### Computed lattice parameter a, formation energy and density of selected crystals of space group P-4m2 that contain nitrogen

The table below lists the lattice parameter a, formation energy and density of 8 crystals of space group P-4m2 that contain nitrogen, calculated with MACE-MPA-0+D3(BJ) in MACE.

| crystal | a (Å) | formation energy (eV/atom) | density (g/cm³) |
|---|---|---|---|
| RbTiCuN2 | 3.608 | -0.548 | 4.5 |
| NaTiCuN2 | 3.560 | -0.582 | 3.9 |
| KTiCuN2 | 3.591 | -0.608 | 3.8 |
| InAlN2 | 3.270 | -0.745 | 5.6 |
| YGaN2 | 3.526 | -0.918 | 5.3 |
| GaAlN2 | 3.139 | -1.085 | 4.7 |
| AlBN2 | 2.802 | -1.120 | 3.4 |
| ScAlN2 | 3.313 | -1.532 | 3.4 |

At the top of the range for lattice parameter a is RbTiCuN2, with 3.608 Å. At the bottom is AlBN2, with 2.802 Å. There is a general tendency for the lattice parameter a to rise with the formation energy: a higher formation energy mostly goes with a larger lattice parameter a. GaAlN2 and ScAlN2 go against this tendency. The formation energy is higher for GaAlN2 (-1.085 eV/atom) than for ScAlN2 (-1.532 eV/atom), whereas the lattice parameter a of GaAlN2, 3.139 Å, is smaller than that of ScAlN2, 3.313 Å. For the 4 crystals that contain aluminium, the mean lattice parameter a comes to 3.131 Å. For all other crystals it is 3.571 Å.